We calculate the mean nearest-neighbour distance and density of 17 crystals of two elements with PET-OMat-S in UPET, and the following table reports the results.

```
crystal   structure  mean nearest-neighbour distance (Å)  density (g/cm³)
Rb3Bi         Fm-3m                                3.961            4.039
Nb3Ga         Pm-3n                                2.673            8.267
Ag3P           R-3m                                2.407            5.312
CuSn4          Ccce                                2.794            7.145
Lu2Zn17        R-3m                                2.619            8.053
NbW            Amm2                                2.770           13.421
Zr3S4          Cmmm                                2.577            4.859
SO3            R-3c                                1.699            4.119
FeCo2        I4/mmm                                2.455            8.590
Hf3Ag    Cu3Au type                                3.092           12.772
IrMo           Pmma                                2.726           15.996
Ge3Sn         P-3m1                                2.542            5.170
BiF3          Fm-3m                                2.496            9.222
ReO2         rutile                                1.966           10.947
Al3Pt          C2/m                                2.583            7.362
AlTl3         P-6m2                                3.204            9.398
InSb      rock salt                                3.074            6.762
```

The density does not follow the mean nearest-neighbour distance in any evident way here. The density spans a range from 4.039 g/cm³ for Rb3Bi to 15.996 g/cm³ for IrMo. The mean nearest-neighbour distance hardly separates CuSn4 from NbW (2.794 Å against 2.770 Å), but the density does: 7.145 g/cm³ for CuSn4, 13.421 g/cm³ for NbW.